The work function and density of states near the Fermi level of films with (010) faces compared

Consider the 14 films with (010) faces in the table below, whose work function and density of states near the Fermi level have been obtained from r2SCAN calculations run in GPAW. The crystal structures used here had been relaxed beforehand with another method, PBE.

| crystal | crystal structure | film | work function (eV) | DOS within 0.2 eV of the Fermi level (states/eV per atom) |
|---|---|---|---|---|
| CuAg2Sn(010) | P2_1/m | 9.3 Å | 4.524 | 0.27 |
| WMo3Si8(010) | Immm | 11.8 Å | 4.587 | 0.27 |
| ZrTa2C3(010) | Pmmn | 4.6 Å | 3.060 | 0.32 |
| TaAl(010) | Cmmm | 14.8 Å | 4.071 | 0.47 |
| Ni2SiGe(010) | Pmc2_1 | 11.5 Å | 4.385 | 0.48 |
| Ga2Hg(010) | – | 12 Å, Hg at the surface | 4.484 | 0.53 |
| TaVP2(010) | Imm2 | 6.6 Å | 4.927 | 0.54 |
| TiGa6W(010) | C2/m | 9.5 Å | 4.476 | 0.54 |
| VMoH(010) | Cm | 7.9 Å | 3.932 | 0.59 |
| TiSi(010) | Cmmm | 12.5 Å | 3.555 | 0.62 |
| WMoC(010) | Pna2_1 | 6.1 Å | 4.251 | 0.67 |
| TaMo(010) | – | 9 Å, Ta at the surface | 4.731 | 0.77 |
| TaW(010) | Cmmm | 11.5 Å | 4.872 | 0.78 |
| WMo(010) | Cmmm | 4.5 Å | 4.519 | 0.85 |

If we compare the work function with the density of states near the Fermi level, no clear pattern emerges from these crystals.